### A computational survey of elastic constant C33, volume per atom and elastic constant C13 in crystals of three elements

For 10 crystals of three elements, the elastic constant C33, volume per atom and elastic constant C13 were determined by calculation. The method was LDA and the code was SIESTA.

| crystal | structure | C33 (GPa) | volume per atom (Å³) | C13 (GPa) |
|---|---|---|---|---|
| ZnCd2F6 | P-3m1 | 171 | 11.64 | 120 |
| LiCu3O2 | R-3m | 127 | 11.85 | 108 |
| ZnSiN2 | R3m | 402 | 10.23 | 106 |
| AgPO3 | R-3 | 253 | 10.17 | 83 |
| LiBiO3 | R-3c | 157 | 12.02 | 82 |
| MgZnSe2 | P3m1 | 100 | 24.04 | 41 |
| CaPb2Bi2 | P-3m1 | 48 | 33.90 | 34 |
| Ga2Ge2Se5 | P-3m1 | 58 | 21.46 | 30 |
| Zn3CdCl8 | R-3m | 32 | 20.77 | 14 |
| Al2SeS | P-6m2 | 39 | 22.65 | 12 |

CaPb2Bi2 shows the largest volume per atom of the set (33.90 Å³). At the other end lies AgPO3, with 10.17 Å³. The elastic constant C33 and the volume per atom broadly move in opposite directions: where the former is higher, the latter is usually smaller. MgZnSe2 and Zn3CdCl8 run counter to this tendency. The elastic constant C33 of MgZnSe2 (100 GPa) exceeds that of Zn3CdCl8 (32 GPa), whereas the volume per atom of MgZnSe2 (24.04 Å³) is larger than that of Zn3CdCl8 (20.77 Å³). The 3 crystals that contain oxygen have a mean volume per atom of 11.35 Å³, compared with 20.67 Å³ for the remainder.